Ionisation energy and minimum direct gap across a set of films that contain indium

The table below gives the ionisation energy and minimum direct gap of 14 films that contain indium, calculated with HSE06@PBE in GPAW. Before these calculations, the structures had been relaxed with PBEsol, which is not the method used for the values here.

\begin{tabular}{lrrrr}
\hline
crystal & crystal structure & film & ionisation energy (eV) & minimum direct gap (eV) \\
\hline
GaInTeS(100) & Pmn2\_1 & 8.2 Å & 5.73 & 1.16 \\
InSe(001) & Pnnm & 10.3 Å & 5.84 & 1.25 \\
AlIn3N4(11-20) & P3m1 & 5.1 Å & 5.94 & 1.41 \\
AlIn2N3(010) & Imm2 & 20.3 Å & 5.90 & 1.60 \\
AlIn2SbP2(100) & Imm2 & 10.5 Å & 5.25 & 1.61 \\
AlGaInP3(110) & C222\_1 & 15.9 Å & 5.56 & 1.65 \\
AlInSe3(11-20) & R3c & 13.3 Å & 6.46 & 1.65 \\
NaInSe2(11-20) & R-3m & 6.0 Å & 5.28 & 1.82 \\
AlGa3In2N6(10-10) & P31m & 4.9 Å & 5.97 & 1.86 \\
In2AsP(11-20) & P3m1 & 6.3 Å & 5.70 & 1.94 \\
Ga2InP3(010) & Imm2 & 17.7 Å & 5.68 & 2.16 \\
AlGaIn2P4(010) & Cm & 10.0 Å & 5.78 & 2.38 \\
AlGaIn3P5(010) & Cm & 4.0 Å & 5.98 & 2.55 \\
Li2In2SeS3(11-20) & – & 8 Å, Se at the surface & 6.91 & 3.33 \\
\hline
\end{tabular}

The minimum direct gap and the ionisation energy of these crystals do not follow each other in any clear way. The mean ionisation energy is 6.12 eV for the 4 crystals that contain selenium and 5.75 eV for all the others.